Crystals that contain fluorine compared by formation energy and maximum atomic spin moment

Here we compare 7 crystals that contain fluorine. We calculate their formation energy and maximum atomic spin moment with PBE+U, using VASP. The formula fixes the mean atomic mass, so no calculation enters it.

| crystal | mean atomic mass (u) | formation energy (eV/atom) | max. spin moment of an atom (μB) |
|---|---|---|---|
| MnAlCuF6 (P-31c) | 28.83 | -2.916 | 4.70 |
| CdCoAgF6 (P-31c) | 43.69 | -2.054 | 2.93 |
| Cs4MgCo3F12 (Im-3m) | 48.04 | -2.777 | 2.81 |
| NaLi2NiF6 (P2_1/c) | 20.96 | -2.662 | 2.33 |
| KV3F10 (P6_3mc) | 27.28 | -3.050 | 1.90 |
| CsYNiF6 (Imma) | 43.83 | -3.452 | 1.84 |
| LiNi5F12 (Cmmm) | 29.35 | -2.339 | 1.83 |

The maximum atomic spin moment is largest for MnAlCuF6 and smallest for LiNi5F12: 4.70 μB against 1.83 μB. Here the maximum atomic spin moment gives no clear guide to the formation energy. With a maximum atomic spin moment of 1.84 μB for CsYNiF6 and 1.83 μB for LiNi5F12, the two are close. Their formation energy is not: -3.452 eV/atom and -2.339 eV/atom.